Below are 11 crystals that contain carbon with their minimum direct gaps, calculated with LDA using VASP. Before the calculations, each structure was relaxed with r2SCAN. Mean atomic masses were taken from the formulas rather than calculated.

```
crystal,mean atomic mass (u),minimum direct gap (eV)
CN (Pnnm),13,4.63
CO2 (P4_12_12),15,6.56
Li4TiCO6 (C2),15,4.12
Na5LiC6 (Imm2),16,3.35
TiSiC2 (P3m1),25,1.00
CuCNO (Cm),26,2.62
BaMgC2O6 (R-3m),28,4.04
Si7PbC8 (Pm),31,0.99
CdCN2 (R-3m),38,2.31
SnC (P6_3mc),65,0.86
SnC (zinc blende),65,0.80
```

Crystals with a higher mean atomic mass tend to have a smaller minimum direct gap. Compare BaMgC2O6 and TiSiC2. The mean atomic mass is 28 u for BaMgC2O6 and 25 u for TiSiC2, so BaMgC2O6 has the higher mean atomic mass. Still, its minimum direct gap of 4.04 eV is larger than the 1.00 eV of TiSiC2.

A calculation like this says nothing about whether each crystal can be made. A few of them are known only on paper.